Calculated volume per atom and density of states near the Fermi level for crystals of space group I4/mmm that contain oxygen

The table below lists 10 crystals of space group I4/mmm that contain oxygen with their volume per atom and density of states near the Fermi level, all of them calculated with r2SCAN in VASP.

| crystal | volume per atom (Å³) | DOS within 0.2 eV of the Fermi level (states/eV per atom) |
|---|---|---|
| La2NiO4 | 13.38 | 0.04 |
| Zn2SnO3 | 12.32 | 0.11 |
| Mg2CuCl2O2 | 15.48 | 0.12 |
| La2BiO2 | 23.60 | 0.15 |
| La2SbO2 | 23.02 | 0.17 |
| La2AsO2 | 21.43 | 0.22 |
| Sr2Ti2As2OF2 | 17.74 | 0.38 |
| Ca2NbO4 | 13.51 | 0.38 |
| Sr2CuO4 | 13.05 | 0.41 |
| Sr2Ti2Bi2OF2 | 20.34 | 0.41 |

Sorting by volume per atom leaves the densities of states near the Fermi level scattered, so for this set there is no clear link between them. Take La2AsO2 0.22 states/eV per atom, La2SbO2 0.17 states/eV per atom, La2BiO2 0.15 states/eV per atom: only one element changes, down its group, and the density of states near the Fermi level drops steadily along the way.